## Calculated density, mean nearest-neighbour distance and formation energy for crystals that contain lead

Below are density, mean nearest-neighbour distance and formation energy for 8 crystals that contain lead. The values come from PBE calculations run in VASP.

\begin{tabular}{lrrr}
\hline
crystal & density (g/cm³) & mean nearest-neighbour distance (Å) & formation energy (eV/atom) \\
\hline
Ge2Pb (P-6m2) & 6.505 & 2.600 & 0.2368 \\
Si11Pb (Cm) & 3.278 & 2.384 & 0.1209 \\
Li3Pb (Fm-3m) & 4.985 & 2.911 & -0.3165 \\
Sn3PbTe4 (Pm-3m) & 6.664 & 3.222 & -0.3165 \\
GePbSeS (Pmm2) & 6.074 & 2.742 & -0.3427 \\
CdPbSe2 (I4/mcm) & 7.647 & 2.867 & -0.4469 \\
TiCuPbO4 (I4mm) & 6.985 & 2.044 & -1.5100 \\
SrPbO3 (Cmcm) & 7.556 & 2.283 & -1.7172 \\
\hline
\end{tabular}

Mostly, the density is lower in crystals whose formation energy is higher. Ge2Pb and Li3Pb go against this. Ge2Pb has the higher formation energy (0.2368 eV/atom against −0.3165 eV/atom), yet its density is higher: 6.505 g/cm³ against 4.985 g/cm³. 0.2368 eV/atom for Ge2Pb is the highest formation energy listed. The lowest is −1.7172 eV/atom, for SrPbO3.